Crystals of space group Cm and their calculated formation energy and band gap

What you see in the table are the formation energy and band gap of 10 crystals of space group Cm, calculated with PBEsol using Quantum ESPRESSO. The mean atomic mass is not a calculated result. It follows directly from the formula.

```
crystal,formation energy (eV/atom),mean atomic mass (u),band gap (eV)
Si3SnC4,0.0921,31.38,1.883
InB2PN2,-0.1822,32.57,0.748
Al2Ga4SbAs3P2,-0.3081,61.78,0.425
AlGa2SbP2,-0.3140,58.36,0.737
AlGaInSbN2,-0.3787,60.22,0.000
Al2B2SbN3,-0.5288,29.92,0.000
TaNb2VS10,-0.5915,52.74,0.000
YAl3N4,-1.3406,28.23,2.405
HfW2SnN4O4,-1.3548,65.41,1.477
La4B2N3O2,-1.8782,59.21,0.000
```

In this table there is no clear connection between the band gap and the formation energy. The formation energy is highest for Si3SnC4 (0.0921 eV/atom) and lowest for La4B2N3O2 (-1.8782 eV/atom). Keep in mind that a calculation of this kind cannot show whether each of these crystals can actually be made. Some of them exist only on paper.